## Computed electron affinity and mean nearest-neighbour distance for a set of sheets that contain chlorine

Calculations with PBE+D3(BJ) in VASP gave the electron affinity and mean nearest-neighbour distance of 8 sheets that contain chlorine, which the table reports.

| crystal | form | electron affinity (eV) | mean nearest-neighbour distance (Å) |
|---|---|---|---|
| Re3Se4Cl | single layer | 5.2 | 2.48 |
| MgCl2 | parallel, Cl over Cl | 2.3 | 2.50 |
| BeCl2 | 3 layers | 1.7 | 2.25 |
| Bi4AsTe4Cl | 2 layers | 4.7 | 3.03 |
| ScCl3 | 4 layers | 4.3 | 2.49 |
| CuCl2 | 3 layers | 6.5 | 2.28 |
| TiCdCl6 | single layer | 5.8 | 2.40 |
| AlCl3 | 3 layers | 2.5 | 2.33 |

No consistent trend connects the electron affinity with the mean nearest-neighbour distance here. The mean nearest-neighbour distance is largest for Bi4AsTe4Cl, at 3.03 Å, and smallest for BeCl2, at 2.25 Å.